This section reports lattice parameter a and band gap of 11 crystals with the half-Heusler structure, computed with rev-vdW-DF2 in CP2K.

| crystal | a (Å) | band gap (eV) |
|---|---|---|
| HfPdSi | 6.05 | 0.7 |
| ZrPdSi | 6.10 | 0.8 |
| TiNiSn | 5.96 | 0.5 |
| LiZnP | 5.74 | 1.3 |
| PdPtSi | 5.72 | 0.0 |
| TiPdSi | 5.86 | 0.8 |
| AlCuIr | 5.69 | 0.0 |
| ScPtSb | 6.39 | 0.6 |
| LuPdBi | 6.65 | 0.0 |
| ScNiSb | 6.11 | 0.3 |
| VRuSi | 5.71 | 0.0 |

In these data the band gap is not a useful indicator of the lattice parameter a. Along the series TiPdSi 5.86 Å, ZrPdSi 6.10 Å, HfPdSi 6.05 Å, the lattice parameter a rises at some steps and falls at others. The largest lattice parameter a in the table belongs to LuPdBi (6.65 Å), the smallest to AlCuIr (5.69 Å).